**Table of Fermi velocity, density of states near the Fermi level and density for crystals that contain niobium**

The table below lists the Fermi velocity, density of states near the Fermi level and density of 9 crystals that contain niobium. All values were calculated with PBEsol in the unnamed plane-wave code.

| crystal | structure | mean Fermi velocity (×10⁵ m/s) | DOS within 0.2 eV of the Fermi level (states/eV per atom) | density (g/cm³) |
|---|---|---|---|---|
| TaNb3 | P4/mmm | 4.9 | 1.5 | 10.871 |
| NbRu | P4/mmm | 4.6 | 1.2 | 10.406 |
| Nb2CuRu | Cmmm | 4.5 | 0.8 | 9.691 |
| TiTaNb2 | Heusler | 4.2 | 1.8 | 9.985 |
| NbRu | Cmmm | 4.1 | 1.0 | 10.415 |
| NbAlMo | P3m1 | 4.1 | 0.5 | 7.452 |
| HfNbGe2 | P4/mmm | 4.0 | 0.6 | 9.396 |
| NbRuMo | P3m1 | 3.8 | 1.2 | 10.439 |
| Nb2CoRu | P4/mmm | 2.9 | 1.1 | 9.720 |

As a general tendency, the density and the density of states near the Fermi level rise together: crystals whose density is higher usually have a higher density of states near the Fermi level. TiTaNb2 and NbRuMo are one counterexample. The density of NbRuMo (10.439 g/cm³) is higher than that of TiTaNb2 (9.985 g/cm³), but the density of states near the Fermi level of NbRuMo (1.2 states/eV per atom) is lower than that of TiTaNb2 (1.8 states/eV per atom). The density ranges from 7.452 g/cm³ for NbAlMo to 10.871 g/cm³ for TaNb3.